Calculated volume per atom and density of crystals of three elements

Using MACE, the volume per atom and density of 9 crystals of three elements were calculated with MACE-MPA-0. The results are set out in the table below. Note the difference in kind: the mean atomic mass comes from the formula, not from the calculations.

| crystal | structure | volume per atom (Å³) | density (g/cm³) | mean atomic mass (u) |
|---|---|---|---|---|
| AgInTe2 | P3m1 | 35.20 | 5.64 | 119.5 |
| InNi2Ag | P-6m2 | 16.66 | 8.47 | 85.0 |
| Co6WMo | P-6m2 | 11.57 | 11.36 | 79.2 |
| MgZn2S3 | Imm2 | 21.16 | 3.29 | 41.9 |
| TiAl3Ni2 | P-3m1 | 13.70 | 4.98 | 41.0 |
| CrFeO3 | R-3 | 10.58 | 4.89 | 31.2 |
| K2CoF4 | I4/mmm | 16.47 | 3.07 | 30.4 |
| Ti3SiO8 | C2/m | 9.94 | 4.17 | 25.0 |
| FeMoB8 | C2/m | 7.93 | 4.99 | 23.8 |

By and large, mean atomic mass and volume per atom rise together in this table, with a higher mean atomic mass usually meaning a larger volume per atom. The tendency has exceptions. One is Co6WMo, which has a higher mean atomic mass than K2CoF4 (79.2 u against 30.4 u) but a volume per atom of 11.57 Å³, smaller than the 16.47 Å³ of K2CoF4. The largest volume per atom in the table belongs to AgInTe2, at 35.20 Å³, and the smallest to FeMoB8, at 7.93 Å³.